### Table of formation energy, band gap, mean nearest-neighbour distance and density for crystals of space group R3m

I calculated the formation energy, band gap, mean nearest-neighbour distance and density of 12 crystals of space group R3m with PBE+D3(BJ), using Quantum ESPRESSO, and collected the results in the table below.

```
crystal    formation energy (eV/atom)  band gap (eV)  mean nearest-neighbour distance (Å)  density (g/cm³)
Al2PN                           −0.69           0.00                                 2.03            2.763
MgZnBrN                         −0.70           1.20                                 2.29            5.144
GaInO2                          −1.24           0.20                                 2.04            5.983
CuBiAsCl                        −0.17           0.64                                 2.45            5.965
Hg2PBr                          −0.12           0.00                                 2.58            7.145
AlTlTeSe                        −0.24           0.00                                 2.64            6.148
Zn2PBr                          −0.41           0.00                                 2.36            4.341
GaBiTeSe2                       −0.31           0.00                                 2.80            7.067
Al2PBr                          −0.23           0.67                                 2.49            2.673
Al4TeSeS2                       −0.64           0.33                                 2.44            3.241
ZnCdSeS                         −0.67           1.14                                 2.41            5.034
BiSb3Te6                        −0.15           0.00                                 3.05            6.965
```

Crystals with a larger mean nearest-neighbour distance mostly have a higher formation energy as well. This does not hold for GaBiTeSe2 and CuBiAsCl: GaBiTeSe2 has the larger mean nearest-neighbour distance of the two, 2.80 Å against 2.45 Å, and still the lower formation energy, −0.31 eV/atom against −0.17 eV/atom. Of all the crystals here, BiSb3Te6 has the largest mean nearest-neighbour distance (3.05 Å) and Al2PN the smallest mean nearest-neighbour distance (2.03 Å).